VASP calculations with SCAN gave the maximum atomic spin moment, mean nearest-neighbour distance and density of the 11 crystals that contain manganese set out in the table.

| crystal | max. spin moment of an atom (μB) | mean nearest-neighbour distance (Å) | density (g/cm³) |
|---|---|---|---|
| Mn2NiAuSb2 (P-62m) | 4.195 | 2.65 | 9.1 |
| CsMnSb (P4/nmm) | 4.227 | 3.11 | 5.1 |
| MnFeCoNi9 (P4mm) | 3.639 | 2.46 | 9.0 |
| MnIr3 (P6_3/mmc) | 3.024 | 2.62 | 19.8 |
| MnNi3 (Cu3Au type) | 3.600 | 2.50 | 8.7 |
| MnFeNi9Pd (P4mm) | 3.617 | 2.47 | 9.3 |
| Mn2NiPtSb2 (P-62m) | 4.047 | 2.62 | 9.7 |
| MnFeNi9Pt (P4mm) | 3.657 | 2.48 | 10.4 |
| MnCo (CsCl type) | 3.055 | 2.46 | 8.3 |
| RbMnSb (P4/nmm) | 4.217 | 3.07 | 4.6 |
| MnAu4 (I4/m) | 4.185 | 2.82 | 16.9 |

The maximum atomic spin moment is largest for CsMnSb (4.227 μB) and smallest for MnIr3 (3.024 μB). There is a general tendency in the table for a larger mean nearest-neighbour distance to go with a larger maximum atomic spin moment, although it does not hold for every pair. It does not hold for MnIr3 against MnFeCoNi9: mean nearest-neighbour distance 2.62 Å against 2.46 Å, but maximum atomic spin moment 3.024 μB against 3.639 μB, so the maximum atomic spin moment of MnIr3 is smaller. Splitting the table, the 4 crystals that contain antimony average 4.171 μB in maximum atomic spin moment, and the rest average 3.540 μB. A caution: some of these crystals exist only on paper, and calculations like these cannot show whether they can be made.